**Calculated values of c-axis product of resistivity and mean free path, basal-plane Drude plasma energy and formation energy for crystals that contain tantalum**

For 6 crystals that contain tantalum, the table gives the c-axis product of resistivity and mean free path, basal-plane Drude plasma energy and formation energy as we calculate them with PBE+D3(BJ), using GPAW. Unlike the other columns, the mean atomic mass follows directly from the formula.

```
crystal            mean atomic mass (u)  c-axis product of resistivity and mean free path (×10⁻¹⁶ Ω m²)  basal-plane Drude plasma energy (eV)  formation energy (eV/atom)
TaTe2 (R-3m)                     145.38                                                            35.6                                  4.83                       -0.32
TaSe2 (P6_3/mmc)                 112.96                                                            85.2                                  3.35                       -0.81
TaSe2 (CdI2 type)                112.96                                                            27.9                                  5.24                       -0.80
TaSe2 (R-3m)                     112.96                                                            41.4                                  5.23                       -0.79
TaS2 (R-3m)                       81.69                                                            88.2                                  5.67                       -1.16
TaS2 (CdI2 type)                  81.69                                                            32.7                                  5.64                       -1.17
```

Of all entries, TaS2 (R-3m) shows the largest c-axis product of resistivity and mean free path (88.2 ×10⁻¹⁶ Ω m²) and TaSe2 (CdI2 type) the smallest c-axis product of resistivity and mean free path (27.9 ×10⁻¹⁶ Ω m²). In this table, c-axis product of resistivity and mean free path and mean atomic mass show no clear relation. Going down the group in the series TaS2 (R-3m) 88.2 ×10⁻¹⁶ Ω m², TaSe2 (R-3m) 41.4 ×10⁻¹⁶ Ω m², TaTe2 35.6 ×10⁻¹⁶ Ω m², the c-axis product of resistivity and mean free path decreases at every step.